## A table of formation energy and maximum atomic spin moment for crystals that contain lithium

Below are 10 crystals that contain lithium. For each one the table gives the formation energy and maximum atomic spin moment, as calculated with PBE in VASP 6.6.1.

| crystal | formation energy (eV/atom) | max. spin moment of an atom (μB) |
|---|---|---|
| LiGdSO (P4/nmm) | -2.43 | 6.77 |
| LiMnPO4 (R-3) | -2.06 | 4.49 |
| CaLi2Mn3O8 (R-3m) | -2.06 | 2.80 |
| Li4Co3Si (R32) | -0.01 | 1.18 |
| LiMoP2O8 (P3) | -2.07 | 0.89 |
| NaLiCuW2O8 (P1) | -1.91 | 0.60 |
| K2LiOs2O6 (R-3) | -1.25 | 0.38 |
| LiNi2Si3 (I4_1/amd) | -0.22 | 0.00 |
| Li3Ni2Ge3 (Pn-3m) | -0.33 | 0.00 |
| Li4ZnNiSi2 (P-3m1) | -0.27 | 0.00 |

For formation energy, the extremes are Li4Co3Si (-0.01 eV/atom), with the highest value, and LiGdSO (-2.43 eV/atom), with the lowest value. There is a general tendency for the formation energy to be lower in crystals whose maximum atomic spin moment is larger.

Exceptions exist. Take Li4Co3Si: its maximum atomic spin moment, 1.18 μB, is larger than that of K2LiOs2O6, 0.38 μB. Yet its formation energy, -0.01 eV/atom, is higher than that of K2LiOs2O6, -1.25 eV/atom. Splitting the table, the 6 entries that contain oxygen come out at a mean formation energy of -1.96 eV/atom, compared with -0.21 eV/atom for the remainder.